Results for films with (110) faces: electron affinity, band gap, surface energy and ionisation energy

For 16 films with (110) faces, the electron affinity, band gap, surface energy and ionisation energy were calculated with PBE in Quantum ESPRESSO. The results are given in the following table.

| crystal | crystal structure | film | electron affinity (eV) | band gap (eV) | surface energy (J/m²) | ionisation energy (eV) |
|---|---|---|---|---|---|---|
| InN(110) | zinc blende | 10.7 Å | 4.800 | 0.413 | 1.27 | 5.21 |
| HfSiTe4(110) | Cmc2_1 | 11.4 Å | 4.179 | 0.524 | 0.53 | 4.70 |
| MgO(110) | rock salt | 12.0 Å | 2.572 | 2.091 | 2.16 | 4.66 |
| InAs(110) | zinc blende | 6.5 Å | 4.365 | 0.531 | 0.48 | 4.90 |
| KNaGeF6(110) | F-43m | 5.9 Å | 2.789 | 5.539 | 0.29 | 8.33 |
| Sc4AlN5(110) | I4/mmm | 6.7 Å | 3.030 | 0.557 | 1.07 | 3.59 |
| InP(110) | zinc blende | 16.9 Å | 4.285 | 0.883 | 0.59 | 5.17 |
| SnS2(110) | Fd-3m | 10.5 Å | 5.126 | 0.880 | 0.29 | 6.01 |
| CsH(110) | CsCl type | 21.8 Å | 0.769 | 2.110 | 0.15 | 2.88 |
| GeO2(110) | rutile | 9.5 Å | 6.421 | 1.215 | 0.87 | 7.64 |
| AlCuTe2(110) | I-42d | 8.6 Å | 4.023 | 0.972 | 0.32 | 5.00 |
| AlCuSe2(110) | I-42d | 10.0 Å | 4.105 | 1.224 | 0.35 | 5.33 |
| ZnSe(110) | zinc blende | 12.2 Å | 4.052 | 1.638 | 0.31 | 5.69 |
| MgGeP2(110) | I-42d | 4.1 Å | 4.274 | 1.384 | 0.58 | 5.66 |
| CsAu(110) | CsCl type | 15.5 Å | 2.482 | 1.295 | 0.13 | 3.78 |
| LiI(110) | rock salt | 17.0 Å | 2.124 | 3.782 | 0.16 | 5.91 |

As a rule, though not without exceptions, the crystals with the larger electron affinity are those with the smaller band gap. The tendency is not followed by GeO2(110) and HfSiTe4(110). Here GeO2(110) has the larger electron affinity, 6.421 eV compared with 4.179 eV, while its band gap of 1.215 eV is larger than the value of 0.524 eV for HfSiTe4(110). The comparison of MgGeP2(110) with Sc4AlN5(110) also runs counter to the tendency, since MgGeP2(110) has a larger electron affinity than Sc4AlN5(110), 4.274 eV against 3.030 eV, but its band gap of 1.384 eV is larger than the 0.557 eV found for Sc4AlN5(110). At 6.421 eV, the electron affinity of GeO2(110) is the largest in this set. That of CsH(110), at 0.769 eV, is the smallest.